Transverse speed of sound, Young's modulus, maximum zone-centre phonon frequency without LO shift and longitudinal speed of sound across a set of crystals with the half-Heusler structure

In the following table, 7 crystals with the half-Heusler structure are compared by their transverse speed of sound, Young's modulus, maximum zone-centre phonon frequency without LO shift and longitudinal speed of sound. These values come from calculations with r2SCAN in VASP.

```
crystal  transverse speed of sound (km/s)  Young's modulus (GPa)  max. phonon at Γ, no LO shift (cm⁻¹)  longitudinal speed of sound (km/s)
NiRuSi                               0.90                     18                                 289.8                                 5.3
LaPtSb                               1.71                     76                                 152.2                                 3.7
ScPdSb                               2.68                    132                                 215.7                                 5.0
ScPtSb                               2.54                    156                                 229.9                                 4.7
ZrPtGe                               2.56                    175                                 212.0                                 4.9
HfPdSi                               2.65                    175                                 268.7                                 5.1
ScNiSb                               3.32                    181                                 243.7                                 5.6
```

Of the crystals in the table, NiRuSi has the highest maximum zone-centre phonon frequency without LO shift, at 289.8 cm⁻¹, and LaPtSb has the lowest maximum zone-centre phonon frequency without LO shift, at 152.2 cm⁻¹. When the crystals are compared, those with a higher longitudinal speed of sound usually also show a higher maximum zone-centre phonon frequency without LO shift, though there may be exceptions.

ScPdSb and ScPtSb go against this tendency. ScPdSb has the higher longitudinal speed of sound of the two (5.0 km/s against 4.7 km/s), but its maximum zone-centre phonon frequency without LO shift (215.7 cm⁻¹) is lower than that of ScPtSb (229.9 cm⁻¹). The series ScNiSb 243.7 cm⁻¹, ScPdSb 215.7 cm⁻¹, ScPtSb 229.9 cm⁻¹ changes only one element, which moves down a group of the periodic table. The maximum zone-centre phonon frequency without LO shift does not change in a single direction along it. If the table is split, the 3 crystals that contain platinum give a mean maximum zone-centre phonon frequency without LO shift of 198.0 cm⁻¹, and the remaining crystals give 254.5 cm⁻¹.